For 7 crystals of space group R-3c we compute the formation energy and band gap with PBEsol in CP2K. The table gives the values. The column for the mean atomic mass follows from each formula and needs no calculation.

| crystal | formation energy (eV/atom) | band gap (eV) | mean atomic mass (u) |
|---|---|---|---|
| Ga2Se3 | −0.400 | 0.00 | 75 |
| ZnWO3 | −1.605 | 0.00 | 59 |
| Cr2O3 | −2.039 | 0.81 | 30 |
| NaPO3 | −1.667 | 1.34 | 20 |
| SrSnO3 | −2.208 | 1.64 | 51 |
| LaAlO3 | −3.353 | 3.88 | 43 |
| YAlO3 | −3.384 | 5.06 | 33 |

In most cases a higher formation energy comes with a smaller band gap. A comparison of NaPO3 and Cr2O3 runs against this tendency. NaPO3 has the higher formation energy of the two (−1.667 eV/atom against −2.039 eV/atom), while its band gap (1.34 eV) is larger than that of Cr2O3 (0.81 eV).